# Films with (110) faces that contain cobalt and their work function and density of states near the Fermi level

Set out below are the work function and density of states near the Fermi level of 7 films with (110) faces that contain cobalt. Every value was calculated with VASP 6.6.1, using optB88-vdW. The geometries used here are those obtained from an earlier relaxation with PBEsol.

```json
[
  {"crystal": "HfCo(110)", "crystal structure": "–", "film": "9 Å, Hf at the surface", "work function (eV)": 4.165, "DOS within 0.2 eV of the Fermi level (states/eV per atom)": 0.701},
  {"crystal": "V4Co5Si6(110)", "crystal structure": "–", "film": "9 Å, V at the surface", "work function (eV)": 4.864, "DOS within 0.2 eV of the Fermi level (states/eV per atom)": 0.762},
  {"crystal": "GaCoAgAu(110)", "crystal structure": "P4mm", "film": "8.2 Å", "work function (eV)": 4.906, "DOS within 0.2 eV of the Fermi level (states/eV per atom)": 0.749},
  {"crystal": "CoRuSi2(110)", "crystal structure": "P4/mmm", "film": "8.1 Å", "work function (eV)": 4.909, "DOS within 0.2 eV of the Fermi level (states/eV per atom)": 0.401},
  {"crystal": "CoSi2(110)", "crystal structure": "–", "film": "9 Å, Si at the surface", "work function (eV)": 5.071, "DOS within 0.2 eV of the Fermi level (states/eV per atom)": 0.540},
  {"crystal": "MnBe2Co(110)", "crystal structure": "Heusler", "film": "5.6 Å", "work function (eV)": 5.078, "DOS within 0.2 eV of the Fermi level (states/eV per atom)": 0.692},
  {"crystal": "Co5Mo4Si6(110)", "crystal structure": "–", "film": "9 Å, Mo at the surface", "work function (eV)": 5.292, "DOS within 0.2 eV of the Fermi level (states/eV per atom)": 0.933}
]
```

As far as these crystals are concerned, the work function and the density of states near the Fermi level seem to vary independently. Consider GaCoAgAu(110) and CoRuSi2(110). Their work functions are nearly equal, 4.906 eV against 4.909 eV, whereas their densities of states near the Fermi level, 0.749 states/eV per atom against 0.401 states/eV per atom, are not.